Listed here are 12 films that contain gallium and their band gap and surface energy, each value calculated by GPAW with PBEsol.

| crystal | crystal structure | film | band gap (eV) | surface energy (J/m²) |
|---|---|---|---|---|
| AlGaRu2(110) | P4/mmm | 8.4 Å | 0.000 | 2.24 |
| Al2GaCu2(11-20) | P3m1 | 8.2 Å | 0.000 | 1.02 |
| Ca2GaSb(010) | Amm2 | 9.2 Å | 0.000 | 0.86 |
| GaCu2Bi(11-20) | P-6m2 | 6.1 Å | 0.000 | 0.85 |
| GaIn2P3(010) | Imm2 | 6.1 Å | 0.554 | 0.82 |
| Ga4Pt(110) | Ccce | 5.0 Å | 0.000 | 0.73 |
| Al4GaSb5(010) | Imm2 | 10.9 Å | 0.447 | 0.64 |
| LiGa3(111) | Cu3Au type | 7.0 Å | 0.000 | 0.63 |
| Ga3SbAs2(100) | Imm2 | 8.2 Å | 0.809 | 0.61 |
| GaInAs2(11-20) | R3m | 10.4 Å | 0.737 | 0.57 |
| Ga2InSbAs2(11-20) | P3m1 | 4.2 Å | 1.323 | 0.47 |
| Ga2AsN(11-20) | P3m1 | 3.6 Å | 2.045 | 0.39 |

Crystals with a higher surface energy mostly have a smaller band gap, with some exceptions. Compare GaIn2P3(010) and LiGa3(111). GaIn2P3(010) has a higher surface energy (0.82 J/m² vs 0.63 J/m²), but its band gap is larger: 0.554 eV vs 0.000 eV.